This section reports calculated values of the elastic constant C12 and volume per atom for 9 crystals of space group Fd-3m. All calculations were carried out in VASP at the r2SCAN level.

<table>
<tr><th>crystal</th><th>C12 (GPa)</th><th>volume per atom (Å³)</th></tr>
<tr><td>SnTe2</td><td>17.4</td><td>33.7</td></tr>
<tr><td>ZrS2</td><td>30.4</td><td>23.8</td></tr>
<tr><td>SnS2</td><td>32.3</td><td>23.7</td></tr>
<tr><td>HfS2</td><td>33.4</td><td>23.0</td></tr>
<tr><td>WS2</td><td>51.0</td><td>17.6</td></tr>
<tr><td>MnO2</td><td>80.6</td><td>10.8</td></tr>
<tr><td>VO2</td><td>118.2</td><td>11.2</td></tr>
<tr><td>NbW</td><td>172.4</td><td>16.8</td></tr>
<tr><td>TaW</td><td>196.6</td><td>16.8</td></tr>
</table>

The elastic constant C12 ranges from 17.4 GPa for SnTe2 to 196.6 GPa for TaW. In general, the volume per atom is smaller where the elastic constant C12 is higher. A counterexample is provided by TaW and MnO2. The former has the higher elastic constant C12, 196.6 GPa as opposed to 80.6 GPa, but the larger volume per atom, 16.8 Å³ as opposed to 10.8 Å³. A comparison of group means shows that the 3 crystals that contain tungsten average 140.0 GPa in elastic constant C12, and the others 52.0 GPa.